**Crystals of the WC type: lattice parameter c, mean nearest-neighbour distance and Young's modulus**

The values in the table are computed ones: the lattice parameter c, mean nearest-neighbour distance and Young's modulus of 7 crystals of the WC type, from SevenNet-0 runs in SevenNet 0.13.0.

| crystal | c (Å) | mean nearest-neighbour distance (Å) | Young's modulus (GPa) |
|---|---|---|---|
| CuAg | 4.4239 | 2.75 | 67 |
| FePd | 4.2694 | 2.66 | 122 |
| CoW | 4.1599 | 2.61 | 184 |
| CoRh | 4.1381 | 2.57 | 151 |
| MoP | 3.1939 | 2.46 | 190 |
| NbC | 2.8332 | 2.29 | 291 |
| TaC | 2.8695 | 2.28 | 288 |

A larger lattice parameter c is usually found in the crystals with a larger mean nearest-neighbour distance, although not in every case. The tendency does not hold for NbC and TaC. The mean nearest-neighbour distance of NbC is larger, 2.29 Å compared with 2.28 Å, but its lattice parameter c, 2.8332 Å, is smaller than that of TaC, 2.8695 Å. In the mean nearest-neighbour distance column the two ends are CuAg and TaC: CuAg has the largest mean nearest-neighbour distance with 2.75 Å, and TaC the smallest mean nearest-neighbour distance with 2.28 Å.